This entry collects 14 films that contain thorium. For each one I list the surface energy and work function, calculated in the unnamed plane-wave code at the r2SCAN level.

| crystal | crystal structure | film | surface energy (J/m²) | work function (eV) |
|---|---|---|---|---|
| Th3Y(111) | Cu3Au type | 11.5 Å | 1.0 | 3.62 |
| ThAgPO(100) | P4/nmm | 5.9 Å | 1.6 | 3.43 |
| ThAlRh(10-10) | P-62m | 18.4 Å | 1.5 | 2.84 |
| ThCd2(11-20) | P6/mmm | 10.0 Å | 1.1 | 3.94 |
| ThPd2H2(11-20) | P6/mmm | 4.6 Å | 1.0 | 4.36 |
| ThRu2B2(001) | Fddd | 7.5 Å | 2.3 | 3.10 |
| ThCu2Si2(100) | P4/nmm | 6.1 Å | 1.6 | 4.06 |
| ThRh2Si2(100) | I4/mmm | 4.1 Å | 1.9 | 4.41 |
| ThCu2(11-20) | P6/mmm | 10.8 Å | 1.6 | 3.69 |
| ThNi(100) | Pnma | 13.9 Å | 1.5 | 2.61 |
| ThPd2Si2(100) | I4/mmm | 8.4 Å | 1.8 | 4.15 |
| ThPdSn(110) | half-Heusler | 7.1 Å | 1.4 | 3.54 |
| Th2SiGe(010) | Pmc2_1 | 11.7 Å | 1.5 | 3.31 |
| Th3Na(111) | Cu3Au type | 14.3 Å | 0.8 | 3.48 |

ThRh2Si2(100) has the largest work function in the table (4.41 eV), and ThNi(100) has the smallest work function (2.61 eV). I checked whether the work function tracks the surface energy, and in this set it does not in any clear way. I split the table: the 4 crystals that contain silicon average 3.98 eV in work function, the remaining ones 3.46 eV.